## Computed minimum optical phonon frequency and mean nearest-neighbour distance of crystals that contain lead

Calculations with MACE-MPA-0 in MACE 0.3.16 yield the minimum optical phonon frequency and mean nearest-neighbour distance for 9 crystals that contain lead. These values make up the table.

| crystal | min. optical phonon at Γ (cm⁻¹) | mean nearest-neighbour distance (Å) |
|---|---|---|
| TaPb2BiO6 (Pmm2) | -116.72 | 2.0955 |
| Hf2SnPb3O9 (P3m1) | 22.22 | 2.1365 |
| LaTaPb2O6 (I4/m) | -118.76 | 2.1759 |
| Ti2SnPbO6 (Fm-3m) | -187.13 | 2.1426 |
| Pb6O (P-31c) | -96.22 | 2.5728 |
| HfTi2Pb3O9 (P-3m1) | -118.81 | 2.1164 |
| Sr2RuPbO6 (I4/m) | -110.43 | 2.1416 |
| CdPbSeS (R3m) | 52.47 | 2.8618 |
| PbZrO3 (cubic perovskite) | -131.18 | 2.2778 |

At 52.47 cm⁻¹, the minimum optical phonon frequency of CdPbSeS is the highest in the table. At the other end stands Ti2SnPbO6, with -187.13 cm⁻¹. The minimum optical phonon frequency and the mean nearest-neighbour distance show no clear relation in this table.

The table lists imaginary phonon frequencies as negative numbers. Where such a number appears, the structure is not stable in the form considered.